# Crystals of space group Cm that contain phosphorus: calculated longitudinal speed of sound, volume per atom, band gap and effective hole mass

What follows is a table of 18 crystals of space group Cm that contain phosphorus with their longitudinal speed of sound, volume per atom, band gap and effective hole mass. None of the values is measured. All were calculated at the PBE level using the unnamed code.

| crystal | longitudinal speed of sound (km/s) | volume per atom (Å³) | band gap (eV) | hole mass (mₑ) |
|---|---|---|---|---|
| AlInSbP | 4.6 | 27.961 | 0.42 | 0.1 |
| Al3InSb2P2 | 5.1 | 26.537 | 0.84 | 0.2 |
| Al6Sb3As2P | 5.3 | 26.222 | 0.38 | 0.2 |
| Al6Sb3AsP2 | 5.4 | 25.716 | 0.38 | 0.2 |
| GaIn2P3 | 5.0 | 24.493 | 0.66 | 0.2 |
| Al3GaSbAs2P | 5.4 | 24.370 | 0.56 | 0.2 |
| Al4SbAs2P | 5.7 | 24.325 | 0.96 | 0.2 |
| Ga4In2As3P3 | 4.9 | 23.977 | 0.42 | 0.1 |
| Al5InAs5P | 5.6 | 23.909 | 1.49 | 0.2 |
| Al6SbAs3P2 | 6.0 | 23.547 | 1.33 | 0.3 |
| Al6As5P | 6.0 | 23.030 | 1.49 | 0.2 |
| Al2Ga4As3P3 | 5.6 | 22.207 | 1.13 | 0.2 |
| Al2AsP | 6.6 | 22.135 | 1.48 | 0.3 |
| Ga5InP6 | 5.7 | 21.759 | 1.11 | 0.2 |
| Ca2Be4As3P | 6.3 | 17.327 | 0.62 | 0.2 |
| Ca2Be4AsP3 | 7.3 | 16.449 | 0.66 | 0.3 |
| Al2GaB3P6 | 8.3 | 16.161 | 0.57 | 0.3 |
| AlGa2B3P6 | 7.8 | 16.131 | 0.54 | 0.3 |

If we compare the volume per atom with the longitudinal speed of sound, the one generally rises as the other falls, though not in every case. Al6Sb3AsP2 does not fit this tendency: its volume per atom is larger than that of Ga4In2As3P3 (25.716 Å³ against 23.977 Å³), yet its longitudinal speed of sound is higher (5.4 km/s against 4.9 km/s).